Comparison of films that contain lithium by band gap and surface energy

The table below lists the band gap and surface energy of 13 films that contain lithium. All values were calculated with PBEsol in VASP 6.6.1.

```
crystal        crystal structure    film  band gap (eV)  surface energy (J/m²)
CaLiN(010)                  Pnma   3.6 Å            0.2                   0.87
LiScO2(001)             P4_12_12   6.6 Å            3.4                   1.26
SrLi4N2(110)            I4_1/amd   5.3 Å            0.0                   1.18
LiAl3(111)            Cu3Au type   9.3 Å            0.0                   0.89
LiPd(11-20)              WC type   5.5 Å            0.0                   1.37
Li2InAg(110)               F-43m  11.5 Å            0.0                   0.87
Li2SnPb(110)             Heusler   7.4 Å            0.0                   0.57
LiCdAg2(110)              P4/mmm   4.5 Å            0.0                   0.76
LiGaAg2(110)             Heusler   6.6 Å            0.0                   0.96
LiAlBr4(100)                Cmmm   4.2 Å            0.0                   0.79
Li2Ga(010)                  Cmcm  14.0 Å            0.0                   1.31
LiInO2(001)             I4_1/amd   9.3 Å            1.1                   0.88
LiNbS2(11-20)           P6_3/mmc   5.0 Å            0.0                   1.56
```

At 1.56 J/m², LiNbS2(11-20) tops the table in surface energy, while Li2SnPb(110) sits at the bottom with 0.57 J/m². Knowing the surface energy of a crystal here tells you little about its band gap, because the two do not track each other in any clear way.